Crystals of space group P4/nmm: minimum direct gaps

Using HSE06@PBE in GPAW, the minimum direct gaps were calculated for 8 crystals of space group P4/nmm, and the results are tabulated below. The geometries used were relaxed with PBE+D3(BJ) in advance. The mean atomic mass is not a calculated result but follows from the formula.

| crystal | mean atomic mass (u) | minimum direct gap (eV) |
|---|---|---|
| NaHO | 13.33 | 5.253 |
| AgI | 117.39 | 2.188 |
| MgSnO2 | 43.75 | 2.388 |
| SrHBr | 56.18 | 4.835 |
| BaBiS2F | 85.89 | 1.365 |
| LiInO2 | 38.44 | 2.666 |
| LaBiS2O | 85.60 | 1.265 |
| Bi2S2O | 99.62 | 1.177 |

As a tendency, a higher mean atomic mass goes with a smaller minimum direct gap. Compare AgI with LaBiS2O: the mean atomic mass is 117.39 u against 85.60 u, so higher for AgI, while the minimum direct gap of AgI is larger, 2.188 eV against 1.265 eV. The minimum direct gap of NaHO is the largest in the table, at 5.253 eV, and that of Bi2S2O the smallest, at 1.177 eV.